This step of the workflow collects the density of states near the Fermi level and Debye temperature of 7 crystals of the Cu3Au type, each calculated with r2SCAN using VASP.

| crystal | DOS within 0.2 eV of the Fermi level (states/eV per atom) | elastic Debye temperature (K) |
|---|---|---|
| ScNi3 | 0.7 | 467.4 |
| Al3Cu | 0.3 | 449.5 |
| YSn3 | 0.5 | 187.1 |
| TaCo3 | 0.7 | 508.4 |
| Ru3Sb | 1.6 | 332.8 |
| HfAl3 | 0.4 | 434.6 |
| Ni3Sn | 0.7 | 427.0 |

Of the crystals in the table, TaCo3 has the highest Debye temperature, at 508.4 K, and YSn3 has the lowest, at 187.1 K. There is no clear connection here between the density of states near the Fermi level and the Debye temperature.